With PBEsol+D4 in VASP, the densities were calculated for 12 crystals of two elements, and the table collects the results. The mean atomic mass comes from the formula, not from the calculations.

```
crystal  structure  density (g/cm³)  mean atomic mass (u)
KF       rock salt              2.6                  29.0
NaCl     CsCl type              2.4                  29.2
CaCl2       rutile              2.2                  37.0
SnO2          Pa-3              7.5                  50.2
ZrB         P4/mmm              5.2                  51.0
HfB2        P6/mmm             11.5                  66.7
InP      rock salt              6.1                  72.9
PbO2      fluorite             10.6                  79.7
WS2            R3m              8.1                  82.7
MnSb     NiAs type              8.1                  88.3
InSe           R3m              5.8                  96.9
TlBi2       P6/mmm             11.6                 207.4
```

At the extremes of density stand TlBi2 with 11.6 g/cm³ and CaCl2 with 2.2 g/cm³. On the whole, the mean atomic mass rises with the density, though not in every case. An exception is HfB2: its density is higher than that of InSe (11.5 g/cm³ against 5.8 g/cm³), yet its mean atomic mass is lower (66.7 u against 96.9 u). InSe is less dense than HfB2 despite its heavier atoms, because they take up more room: 27.98 Å³ per atom against 9.60 Å³. As density is mean atomic mass over volume per atom, this accounts for the difference. Nearly equal in density (11.5 g/cm³ and 11.6 g/cm³), HfB2 and TlBi2 differ clearly in mean atomic mass (66.7 u and 207.4 u).